Crystals that contain phosphorus: densities

The table holds 12 crystals that contain phosphorus. It lists their densities. VASP was used to compute these with rev-vdW-DF2. Unlike the other values, the mean atomic mass is not computed. It comes from the formula alone.

```json
[
  {"crystal": "PI3 (P6_3)", "mean atomic mass (u)": 102.9, "density (g/cm³)": 4.45},
  {"crystal": "BaSnPCl (R3m)", "mean atomic mass (u)": 80.6, "density (g/cm³)": 4.25},
  {"crystal": "Al2Ga2Sb3P (Cmm2)", "mean atomic mass (u)": 73.7, "density (g/cm³)": 4.51},
  {"crystal": "AsP (R3m)", "mean atomic mass (u)": 52.9, "density (g/cm³)": 4.56},
  {"crystal": "Ga2PF (R3m)", "mean atomic mass (u)": 47.4, "density (g/cm³)": 4.29},
  {"crystal": "AsP3 (R-3m)", "mean atomic mass (u)": 42.0, "density (g/cm³)": 3.84},
  {"crystal": "MgSnP2S6 (C2)", "mean atomic mass (u)": 39.7, "density (g/cm³)": 2.90},
  {"crystal": "InB3P2N2 (P3m1)", "mean atomic mass (u)": 29.7, "density (g/cm³)": 3.54},
  {"crystal": "AlBP2 (P-62m)", "mean atomic mass (u)": 24.9, "density (g/cm³)": 2.26},
  {"crystal": "AlB2P3 (Cmcm)", "mean atomic mass (u)": 23.6, "density (g/cm³)": 2.22},
  {"crystal": "AlPN2 (P3m1)", "mean atomic mass (u)": 21.5, "density (g/cm³)": 2.85},
  {"crystal": "GaB5P2N4 (Cm)", "mean atomic mass (u)": 20.1, "density (g/cm³)": 2.62}
]
```

Of all crystals here, AsP has the highest density. Its value is 4.56 g/cm³. The lowest density is that of AlB2P3, at 2.22 g/cm³. Crystals with a higher mean atomic mass mostly have a higher density as well. This is a tendency, not a strict rule. Compare PI3 with AsP. The mean atomic mass is higher for PI3, at 102.9 u against 52.9 u. The density of PI3, 4.45 g/cm³, is nevertheless lower than that of AsP, 4.56 g/cm³. Another exception follows from AlBP2 and AlPN2. For AlBP2, the mean atomic mass is 24.9 u. For AlPN2, it is 21.5 u. So AlBP2 has the higher mean atomic mass. The density of AlBP2, however, is lower: 2.26 g/cm³ against 2.85 g/cm³. Density is mean atomic mass over volume per atom. The atoms of AlBP2 are heavier than those of AlPN2. But they take up more room, 18.3 Å³ against 12.5 Å³. The larger volume wins. Hence AlBP2 is the less dense crystal. The mean density is 2.66 g/cm³ for the 4 crystals that contain boron. It is 3.96 g/cm³ for the others.